The following table collects the distance to the site's neighbours, change in volume per atom and substitution energy for 13 tantalum-doped crystals. Every entry comes from a calculation with SevenNet-0 in SevenNet.

| crystal | crystal structure | defect | mean distance to neighbours (Å) | change in volume (%) | substitution energy (eV) |
|---|---|---|---|---|---|
| LiPb2BiO6 | R3 | Ta-doped, cell of 30 atoms | 2.022 | 0.58 | -7.128 |
| KLaRu2O6 | Amm2 | Ta-doped, cell of 30 atoms | 2.017 | 1.35 | -6.448 |
| GeO2 | P4_2/mnm | Ta-doped, cell of 48 atoms | 1.991 | 1.92 | -3.254 |
| NbWC | P3m1 | Ta-doped, cell of 27 atoms | 2.161 | 0.56 | -0.793 |
| TiRuO4 | Cmmm | Ta-doped, cell of 24 atoms | 2.000 | 1.52 | -0.227 |
| VCoNiSi3 | R3m | Ta-doped, cell of 24 atoms | 2.456 | 1.11 | -0.184 |
| Nb3Si | Pm-3n | Ta-doped, cell of 32 atoms | 2.983 | -0.03 | 0.001 |
| Nb3Sn | Pm-3n | Ta-doped, cell of 32 atoms | 3.096 | -0.01 | 0.111 |
| ZrHf | WC type | Ta-doped, +2% biaxial strain in the (0001) plane, cell of 36 atoms | 3.153 | -0.48 | 0.367 |
| Al5CuWMo | P4/mmm | Ta-doped, cell of 32 atoms | 2.815 | 0.62 | 0.378 |
| HfAl2 | P6_3/mmc | Ta-doped, cell of 36 atoms | 3.093 | -0.80 | 0.542 |
| ZrAl3 | I4/mmm | Ta-doped, cell of 32 atoms | 2.869 | -1.18 | 0.593 |
| AuSn | NiAs type | Ta-doped, cell of 32 atoms | 2.742 | -1.27 | 1.692 |

As a rule, a higher substitution energy tends to come with a smaller change in volume per atom in this table, though not in every case. An exception appears with Ta-doped TiRuO4 and Ta-doped LiPb2BiO6. Although Ta-doped TiRuO4 has the higher substitution energy (-0.227 eV against -7.128 eV), its change in volume per atom of 1.52 % is larger than the 0.58 % of Ta-doped LiPb2BiO6. A further exception is found with Ta-doped Al5CuWMo and Ta-doped Nb3Si. Of the two, Ta-doped Al5CuWMo has the higher substitution energy, 0.378 eV compared with 0.001 eV for Ta-doped Nb3Si, but its change in volume per atom is larger, at 0.62 % against -0.03 %. Of all the crystals listed, Ta-doped GeO2 has the largest change in volume per atom, 1.92 %, while Ta-doped AuSn has the smallest, -1.27 %. The 4 crystals that contain oxygen have a mean change in volume per atom of 1.34 %. For the others, the mean is -0.16 %. All defects here are neutral. Their energies refer to atoms exchanged with the pure elements.